The table holds 9 crystals that contain tellurium. It lists their shear modulus, Poisson's ratio and elastic constant C13. SevenNet 0.13.0 was used to compute these with SevenNet-l3i5+D3(BJ). The mean atomic mass does not come from the calculations. The formula fixes it.

```
crystal,mean atomic mass (u),shear modulus (GPa),Poisson's ratio,C13 (GPa)
GaInTe2 (P-6m2),109.9,10.54,0.32,15.1
Ga3InTe4 (P3m1),104.3,11.45,0.32,15.4
GaIn3Te2Se2 (P3m1),103.4,8.18,0.34,14.4
Al2Ga6TeSe7 (P3m1),72.0,12.66,0.30,10.5
Sb2Te2S (R3m),106.2,16.92,0.35,41.0
Sb2Te3 (R-3m),125.3,16.88,0.31,31.8
Zn3HgTe4 (P3m1),113.4,14.76,0.35,29.6
SnSb2Te2Se2 (R3m),110.8,16.84,0.33,34.8
SiSbTe3 (R-3),106.5,15.24,0.28,18.7
```

Of all crystals here, Sb2Te2S has the highest elastic constant C13. Its value is 41.0 GPa. The lowest elastic constant C13 is that of Al2Ga6TeSe7, at 10.5 GPa. The elastic constant C13 mostly grows with the shear modulus. A few crystals may break this pattern.

An exception: Al2Ga6TeSe7 has a shear modulus of 12.66 GPa, above the 10.54 GPa of GaInTe2. Its elastic constant C13, 10.5 GPa, is lower than the 15.1 GPa of GaInTe2. Consider the 4 crystals that contain gallium. On average their elastic constant C13 is 13.8 GPa. The other crystals average 31.2 GPa.